Results for point defects in crystals that contain lead: defect formation energy, outward shift of the neighbours and maximum gap near the Fermi level

The table below lists the defect formation energy, outward shift of the neighbours and maximum gap near the Fermi level of 6 point defects in crystals that contain lead, all calculated with PBE+D3(BJ) in Quantum ESPRESSO 7.5.

```
crystal    crystal structure                                             defect  defect formation energy (eV)  mean outward shift of neighbours (Å)  max. gap near the Fermi level (eV)
PbI2                  P6_3mc          I vacancy (site 1 of 4), cell of 35 atoms                          1.34                                  −0.3                                1.15
CdPbI4                  P3m1          I vacancy (site 1 of 4), cell of 23 atoms                          2.62                                  −0.2                                1.39
Pb2I3Br                 P3m1                       Br vacancy, cell of 23 atoms                          3.01                                  −0.2                                1.56
SnPbI2Br2                R3m  Br-on-I antisite (next to 3 Sn), cell of 24 atoms                         −0.19                                   0.0                                2.06
PbBi4Te7               P-3m1  Pb-on-Bi antisite (site 1 of 2), cell of 36 atoms                          0.27                                   0.0                                0.33
PbF4                  I4/mmm          F vacancy (1-fold site), cell of 24 atoms                         −0.56                                   0.5                                0.94
```

On the whole, the defect formation energy and the outward shift of the neighbours move in opposite directions: a higher defect formation energy tends to come with a smaller outward shift of the neighbours. The Br vacancy in Pb2I3Br and the I vacancy in PbI2 do not follow this. The defect formation energy of the Br vacancy in Pb2I3Br is higher (3.01 eV versus 1.34 eV), but its outward shift of the neighbours of −0.2 Å is larger than the −0.3 Å of the I vacancy in PbI2. The outward shift of the neighbours ranges from −0.3 Å for the I vacancy in PbI2 up to 0.5 Å for the F vacancy in PbF4. Defects are treated as neutral throughout, and their energies are for atoms exchanged with the pure elements.